With rev-vdW-DF2 in Quantum ESPRESSO 7.5, we calculate the defect formation energy and density of states near the Fermi level of 11 point defects in crystals that contain titanium and list them below.

```
crystal     crystal structure                                                                      defect  defect formation energy (eV)  DOS within 0.4 eV of the Fermi level (states/eV per atom)
TiMoTe4                 P-6m2  F interstitial, +1.5% biaxial strain in the (0001) plane, cell of 25 atoms                         -2.81                                                       0.41
TiMoTe2S2                P3m1                                         Ti-on-Mo antisite, cell of 24 atoms                         -1.03                                                       0.65
TiPtS4                  P-3m1                                           Pt interstitial, cell of 25 atoms                          0.82                                                       0.36
TiMoTe2Se2              P-6m2                                                Te vacancy, cell of 23 atoms                          1.40                                                       0.45
TiPtSe2S2               P-3m1                                          S-on-Pt antisite, cell of 24 atoms                          1.45                                                       0.40
TiWMo2Te8                Pmm2                        Te vacancy (next to 1 Mo and 2 Ti), cell of 23 atoms                          1.68                                                       0.27
TiMo3Se4S4               Pmm2                        Se vacancy (next to 1 Mo and 2 Ti), cell of 23 atoms                          1.74                                                       0.23
TiWTe2Se2               P-6m2                                          W-on-Ti antisite, cell of 24 atoms                          1.86                                                       0.49
TiTe2               CdI2 type                                                Te vacancy, cell of 26 atoms                          2.33                                                       0.64
Ti2SeSO                 P-6m2                                  Ti vacancy (3-fold site), cell of 29 atoms                          2.49                                                       0.48
TiMo3S8                 P-6m2                                  Mo vacancy (site 1 of 2), cell of 35 atoms                          6.74                                                       0.37
```

The Ti-on-Mo antisite in TiMoTe2S2 has the highest density of states near the Fermi level in the table, 0.65 states/eV per atom, and the Se vacancy in TiMo3Se4S4 has the lowest density of states near the Fermi level, 0.23 states/eV per atom. In this table, the defect formation energy and the density of states near the Fermi level show no clear relation.

The defect energies assume neutral defects and atoms exchanged with the pure elements.